For 10 crystals of space group P4/mmm, the table gives the formation energy, lattice parameter a and Fermi velocity. The values come from calculations with optB88-vdW, carried out in CP2K. The mean atomic mass in the table comes from the chemical formula, not from the calculations.

```
crystal   formation energy (eV/atom)  a (Å)  mean atomic mass (u)  mean Fermi velocity (×10⁵ m/s)
CdSnS2                         -0.61  4.051                    74                             6.6
HgPtTeSe                        0.04  4.034                   151                             8.3
ZnPtTeSe                       -0.20  3.931                   117                             9.5
NaBi                           -0.32  3.503                   116                            10.2
HfTaC2                         -1.01  3.220                    96                             8.0
TaMoC2                         -0.36  3.133                    75                             6.8
TaVC2                          -0.64  3.077                    64                             5.1
NbIr                           -0.52  2.877                   143                             6.1
NbRh                           -0.42  2.871                    98                             6.0
PtW                            -0.19  2.741                   189                             4.6
```

The Fermi velocity broadly follows the lattice parameter a. CdSnS2 and NaBi form an exception. The lattice parameter a of CdSnS2 (4.051 Å) is larger than that of NaBi (3.503 Å). Even so, the Fermi velocity of CdSnS2 (6.6 ×10⁵ m/s) is lower than that of NaBi (10.2 ×10⁵ m/s).